This table covers 9 gallium-doped crystals. The columns give maximum gap near the Fermi level and substitution energy, calculated with PBE using GPAW 26.7.0.

| crystal | crystal structure | defect | max. gap near the Fermi level (eV) | substitution energy (eV) |
|---|---|---|---|---|
| Si3Ge4 | R3m | Ga-doped, cell of 42 atoms | 0.34 | 0.36 |
| SiGe | Pmma | Ga-doped, cell of 32 atoms | 0.29 | 0.42 |
| Si2Ge | Cm | Ga-doped, cell of 24 atoms | 0.35 | 0.45 |
| Si5Ge3 | Cm | Ga-doped, cell of 32 atoms | 0.53 | 0.50 |
| GeSiC2 | R3m | Ga-doped, cell of 28 atoms | 0.24 | 0.69 |
| ZnCdSe2 | R3m | Ga-doped, cell of 28 atoms | 0.59 | 0.76 |
| MgZnF4 | Cmmm | Ga-doped, −2% biaxial strain in the (001) plane, cell of 24 atoms | 3.67 | 1.38 |
| Zn5SeS4 | I-4 | Ga-doped, cell of 30 atoms | 1.41 | 1.48 |
| Rb2TiCl6 | Fm-3m | Ga-doped, cell of 36 atoms | 2.10 | 4.50 |

For the maximum gap near the Fermi level, Ga-doped GeSiC2 marks the low end of the table and Ga-doped MgZnF4 the high end. Where the substitution energy is higher, the maximum gap near the Fermi level is usually larger too. Ga-doped GeSiC2 and Ga-doped Si3Ge4 go against the tendency. The substitution energy is higher for Ga-doped GeSiC2, at 0.69 eV against 0.36 eV. Its maximum gap near the Fermi level is still smaller, at 0.24 eV against 0.34 eV. All defects are treated as neutral. The energies refer to exchange of atoms with the pure elements.